For each of 18 crystals that contain magnesium, the elastic constant C44 and Young's modulus were calculated with MACE-MPA-0 using MACE and are given in the table below.

```
crystal         structure  C44 (GPa)  Young's modulus (GPa)
MgHfIn2O6           P-3m1         46                 117.37
Mg3Zn4O7              R3m         38                 120.31
Mg2Pb        antifluorite         16                  36.80
Y3MgO               Pm-3m         53                 105.35
Mg4CdO5              R-3m         77                 219.20
MgZnSi2Sb4            I-4         22                  42.57
MgCd3Se4             P3m1         12                  37.80
MgZnCdSe3            P3m1         30                  70.58
Mg2ZnCdAgAu         P-6m2         12                  50.41
MgCdS2              I-42d         27                  44.68
MgSnP              P4/nmm         16                  62.02
MgHfAl2O6          P4/mmm        117                 296.88
MgCd3S4              P3m1         13                  40.05
Mg3Zn4CdO8           P3m1         33                  97.98
Mg2ZnCu3             R-3m         37                 106.41
Mg4HfGeO8            P3m1         22                  90.37
Mg6MnO8             Fm-3m        108                 224.13
MgZnAl4Te8          F-43m         28                  46.45
```

As a rule, the Young's modulus is higher for the crystals whose elastic constant C44 is higher. Compare Mg2Pb and Mg2ZnCdAgAu. The elastic constant C44 is 16 GPa for Mg2Pb and 12 GPa for Mg2ZnCdAgAu, and the Young's modulus is 36.80 GPa for Mg2Pb and 50.41 GPa for Mg2ZnCdAgAu. The crystal with the higher elastic constant C44 thus has the lower Young's modulus, against the tendency. For the 8 crystals that contain oxygen, the mean elastic constant C44 is 62 GPa, compared with 21 GPa for the others.